**Maximum zone-centre phonon frequency without LO shift, density and mean nearest-neighbour distance across crystals of space group I4/mmm that contain antimony**

This entry collects the maximum zone-centre phonon frequency without LO shift, density and mean nearest-neighbour distance of 7 crystals of space group I4/mmm that contain antimony. All values come from PBEsol calculations run in the unnamed code.

| crystal | max. phonon at Γ, no LO shift (cm⁻¹) | density (g/cm³) | mean nearest-neighbour distance (Å) |
|---|---|---|---|
| YBiSbBrO4 | 562.5 | 7.148 | 2.32 |
| GaNi4Sn2Sb | 227.8 | 8.294 | 2.49 |
| InNi4Sn2Sb | 206.1 | 8.480 | 2.58 |
| InPd4Sn2Sb | 167.9 | 9.258 | 2.71 |
| Th2SbN2 | 553.9 | 9.300 | 2.58 |
| Ni4Sn2BiSb | 203.6 | 9.322 | 2.58 |
| Tl4Bi3Sb | 80.7 | 10.975 | 3.34 |

On the whole, the density follows the mean nearest-neighbour distance. Where the mean nearest-neighbour distance is larger, the density is usually higher too. Among the crystals that break the pattern are InPd4Sn2Sb and Ni4Sn2BiSb, where a larger mean nearest-neighbour distance for InPd4Sn2Sb (2.71 Å against 2.58 Å) goes with a lower density (9.258 g/cm³ against 9.322 g/cm³). The highest density in the set belongs to Tl4Bi3Sb (10.975 g/cm³), and the lowest belongs to YBiSbBrO4 (7.148 g/cm³).